# Crystals of four elements, calculated formation energy, maximum zone-centre phonon frequency without LO shift and minimum optical phonon frequency

The table lists the formation energy, maximum zone-centre phonon frequency without LO shift and minimum optical phonon frequency of 10 crystals of four elements, calculated with PET-OMat-S in UPET.

| crystal | structure | formation energy (eV/atom) | max. phonon at Γ, no LO shift (cm⁻¹) | min. optical phonon at Γ (cm⁻¹) |
|---|---|---|---|---|
| Cu2Ag3PdSn2 | Pm | -0.061 | 172.62 | 53.1 |
| Cd2Sn2TeS3 | Pmmm | -0.374 | 216.21 | -86.5 |
| TiPtRuW | P4mm | -0.315 | 264.17 | 93.7 |
| Cs2NiBrCl5 | I4mm | -1.335 | 333.85 | 44.2 |
| Li3NbTe2S2 | Cmm2 | -0.878 | 404.49 | 45.2 |
| LiNiAgTe2 | C2/m | -0.077 | 446.44 | -143.3 |
| MnCoNi2B2 | Fmm2 | -0.279 | 517.29 | 76.2 |
| Hf2RuWN4 | Pmmm | -0.729 | 591.36 | -133.9 |
| ScRe2SiC | Cmcm | -0.346 | 929.40 | 74.5 |
| AlB5P2N4 | Cm | -0.531 | 1350.45 | 139.1 |

The maximum zone-centre phonon frequency without LO shift is highest for AlB5P2N4 (1350.45 cm⁻¹) and lowest for Cu2Ag3PdSn2 (172.62 cm⁻¹). The maximum zone-centre phonon frequency without LO shift does not follow the formation energy in any clear way.

Imaginary phonon frequencies appear in the table as negative values. A structure with such a frequency is not stable in the form computed.